We calculated the formation energy, volume per atom and net spin moment per atom of 9 crystals that contain cobalt. The method was optB88-vdW, and the program was SIESTA. The results are in the table.

| crystal | formation energy (eV/atom) | volume per atom (Å³) | net moment per atom (μB) |
|---|---|---|---|
| Fe3Co3Pt2 (Pmmm) | −0.0968 | 12.7 | 1.763 |
| CoCuAg (P3m1) | 0.3029 | 13.7 | 0.000 |
| Co2NiCu (P4/mmm) | 0.1205 | 11.2 | 0.978 |
| CoNiCu (Imm2) | 0.0914 | 11.2 | 0.739 |
| InCoCu (P3m1) | 0.4643 | 15.5 | 0.000 |
| CoCuPt (P3m1) | 0.0452 | 13.2 | 0.000 |
| CoCuAu (P3m1) | 0.2696 | 14.1 | 0.000 |
| FeCo2Ni (P4/mmm) | −0.0308 | 11.0 | 1.589 |
| CoNiPt2 (Cm) | −0.0554 | 13.5 | 0.810 |

The volume per atom was largest for InCoCu (15.5 Å³) and smallest for FeCo2Ni (11.0 Å³). We saw a tendency in the table. Where the net spin moment per atom was larger, the volume per atom was mostly smaller. Fe3Co3Pt2 went against this. Its net spin moment per atom was larger than that of Co2NiCu (1.763 μB against 0.978 μB). Yet its volume per atom was larger: 12.7 Å³ against 11.2 Å³.